For 14 point defects in crystals that contain nitrogen, the table gives the density of states near the Fermi level and change in volume per atom as PBEsol calculations in VASP 6.6.1 yield them.

```
crystal    crystal structure                                              defect  DOS within 0.4 eV of the Fermi level (states/eV per atom)  change in volume (%)
YSc2N3                 P-3m1                          Hf-doped, cell of 24 atoms                                                      0.088                  -0.3
InBSbN                  P3m1  11.1% Si, −1.2% biaxial strain in the (0001) plane                                                      0.145                   1.5
Nb2MoN3                P-6m2                           B-doped, cell of 24 atoms                                                      0.191                   0.9
AlMo3C2N2              P-3m1                                               25% O                                                      0.255                   2.1
ZrNbCN                  P3m1                                             11.1% O                                                      0.258                   0.1
HfMoCN                   P-6                          Ru-doped, cell of 36 atoms                                                      0.293                  -0.3
ZrN                rock salt                           B-doped, cell of 32 atoms                                                      0.316                   1.2
TiTaCN                   R3m                           B-doped, cell of 28 atoms                                                      0.323                   0.6
Hf2Ti2CN3                R3m                                              25% Zr                                                      0.333                   0.5
Cu2NF                  P-4m2                           C-doped, cell of 32 atoms                                                      0.339                  -0.3
WN                  P6_3/mmc                                              25% Bi                                                      0.352                  21.2
TiN                rock salt                                            6.25% Zr                                                      0.389                   1.9
ZrTi4N5                 I4/m                           C-doped, cell of 30 atoms                                                      0.410                   0.4
Zr2N                  rutile                                               25% O                                                      0.499                  -0.3
```

We find no clear connection between the density of states near the Fermi level and the change in volume per atom among these crystals.